Here are 17 crystals that contain nickel with their density and volume per atom. The values were calculated with PET-OMAD-S, using UPET 0.3.1. Only the mean atomic mass is not a calculated value here. It is taken from the formula of each crystal.

\begin{tabular}{lrrrr}
\hline
crystal & structure & density (g/cm³) & mean atomic mass (u) & volume per atom (Å³) \\
\hline
BaNiSe3 & P6\_3/mmc & 6.3 & 86.59 & 22.83 \\
Y3Al4Ni & Im-3m & 4.4 & 54.17 & 20.30 \\
MgNiSb & half-Heusler & 6.3 & 68.25 & 18.11 \\
In4Ni3Ag & Im-3m & 9.6 & 92.90 & 16.01 \\
NiPd2PtGe4 & Pm & 10.3 & 94.64 & 15.25 \\
Cd3Ni3Au2 & Pmmm & 12.4 & 113.41 & 15.14 \\
In2Ni3 & R-3m & 9.1 & 81.14 & 14.88 \\
TiNiRuSi2 & I-4m2 & 6.4 & 52.76 & 13.71 \\
CoNiMoSi3 & R3m & 6.2 & 49.64 & 13.33 \\
NiPtSi2 & Pmc2\_1 & 9.7 & 77.49 & 13.33 \\
Ni5Pd2IrSi8 & Pm & 7.5 & 57.70 & 12.86 \\
Al4Ni3Os & Im-3m & 8.0 & 59.28 & 12.24 \\
CoNi3Si4 & Pm & 6.1 & 43.42 & 11.73 \\
La2ZnNiO6 & R-3 & 7.1 & 49.79 & 11.61 \\
CoNiSi2 & Pmc2\_1 & 6.2 & 43.45 & 11.58 \\
Ni8WMo & P4/m & 11.0 & 74.93 & 11.27 \\
MgAlNi6C2 & P4/mmm & 6.7 & 42.75 & 10.57 \\
\hline
\end{tabular}

The density is highest for Cd3Ni3Au2 (12.4 g/cm³) and lowest for Y3Al4Ni (4.4 g/cm³). On the whole, the density goes up with the mean atomic mass: where the mean atomic mass is higher, the density is mostly higher too. An example that does not fit is Y3Al4Ni, whose mean atomic mass of 54.17 u is higher than the 42.75 u of MgAlNi6C2, while its density, at 4.4 g/cm³, is lower than the 6.7 g/cm³ of MgAlNi6C2. Y3Al4Ni is less dense than MgAlNi6C2 even with its heavier atoms. The whole explanation is volume: Y3Al4Ni has 20.30 Å³ per atom, MgAlNi6C2 has 10.57 Å³. Density being mean atomic mass over volume per atom, the larger volume decides it. Among the 3 crystals that contain cobalt, the density averages 6.2 g/cm³, while the other crystals average 8.2 g/cm³.

Keep in mind that calculations like these don't tell us whether all of these crystals can actually be made. Some of them exist only on paper.